**Density of states near the Fermi level and Fermi velocity of crystals of space group P2/m that contain copper: calculated values**

Calculations were carried out with FLEUR MaX-R8.1 at the PBE level for 9 crystals of space group P2/m that contain copper. The density of states near the Fermi level and Fermi velocity obtained are listed below. Structural relaxation had been performed with PBEsol before the calculations reported here. The mean atomic mass is not a result of the calculations but follows directly from the chemical formula.

| crystal | mean atomic mass (u) | DOS within 0.2 eV of the Fermi level (states/eV per atom) | mean Fermi velocity (×10⁵ m/s) |
|---|---|---|---|
| Al2NiCu | 44 | 0.4 | 6.71 |
| Al2CuRh | 55 | 0.3 | 6.95 |
| Al2CuAg | 56 | 0.3 | 8.74 |
| CoCuPt2 | 128 | 1.2 | 2.96 |
| Al2CuPt | 78 | 0.3 | 7.39 |
| CoNi2Cu | 60 | 1.3 | 2.42 |
| Al2CuAu | 79 | 0.3 | 9.01 |
| Cu2AgPt | 108 | 0.3 | 7.32 |
| Al2CoCu | 44 | 0.6 | 4.23 |

The extremes of the Fermi velocity are given by Al2CuAu with 9.01 ×10⁵ m/s at the upper end and by CoNi2Cu with 2.42 ×10⁵ m/s at the lower end. Where the Fermi velocity is higher, the density of states near the Fermi level is mostly lower. When the crystals are divided according to whether they contain cobalt, mean Fermi velocities of 3.20 ×10⁵ m/s (for the 3 that do) and 7.69 ×10⁵ m/s (for the others) are found.